The basal-plane thermal expansion coefficient at 300 K and c-axis product of resistivity and mean free path given here for 8 crystals of two elements are computed values. They come from PBEsol calculations carried out with VASP 6.6.1.

| crystal | basal-plane thermal expansion coefficient at 300 K (×10⁻⁶/K) | c-axis product of resistivity and mean free path (×10⁻¹⁶ Ω m²) |
|---|---|---|
| YTe (WC type) | 11.2 | 15.31 |
| PtBi (NiAs type) | 12.6 | 11.98 |
| CoTe (NiAs type) | 15.1 | 9.31 |
| VNi3 (I4/mmm) | 8.1 | 11.59 |
| WSi (WC type) | 0.9 | 13.87 |
| ScTe (NiAs type) | 12.5 | 12.44 |
| AlAg (WC type) | 21.3 | 11.86 |
| Ag2F (CdI2 type) | 29.6 | 69.61 |

The c-axis product of resistivity and mean free path of Ag2F is the largest in this set, at 69.61 ×10⁻¹⁶ Ω m². At the other end, CoTe has a c-axis product of resistivity and mean free path of 9.31 ×10⁻¹⁶ Ω m². No clear trend links the basal-plane thermal expansion coefficient at 300 K to the c-axis product of resistivity and mean free path here.